Minimum direct gaps: crystals of four elements

This table holds calculated minimum direct gaps for 16 crystals of four elements. The method is HSEsol, and the program is VASP. Structure relaxation was done separately, with rev-vdW-DF2. The mean atomic mass is not a calculated result. It follows from the formula. These results say nothing about whether every crystal here can actually be made. Some exist only on paper.

```
crystal	structure	mean atomic mass (u)	minimum direct gap (eV)
NbReW2S8	Pmm2	75	1.81
GeSnI2Br2	R3m	101	2.37
GeBi3SbTe7	P3m1	143	0.59
GeBiSbTe4	R3m	131	0.63
Ge2BiAsTe5	P3m1	119	0.63
YGe2SbTe5	P3m1	110	0.81
GaB3As2N2	Pmm2	35	1.83
Sc2GeSb2S7	P-3m1	53	1.07
NbReW2Se8	Pmm2	107	1.45
ScGeSb3Te7	P3m1	115	0.64
ZnCdSeS	P-6m2	72	2.09
WMoTe3S	P3m1	116	1.22
InGe2BiTe5	P3m1	123	0.97
Mo4Te6SeS	Pm	105	1.21
NbReW2Te8	Pmm2	139	1.00
ZrPt2SnS8	P2	71	2.00
```

Crystals with a larger minimum direct gap mostly have a lower mean atomic mass. Compare GeSnI2Br2 and Sc2GeSb2S7. The minimum direct gap of GeSnI2Br2 is larger, 2.37 eV against 1.07 eV, but its mean atomic mass is higher: 101 u against 53 u. A further exception is NbReW2Te8 compared with Ge2BiAsTe5. By minimum direct gap, NbReW2Te8 comes out ahead with 1.00 eV against 0.63 eV. Its mean atomic mass is nonetheless higher, 139 u against 119 u.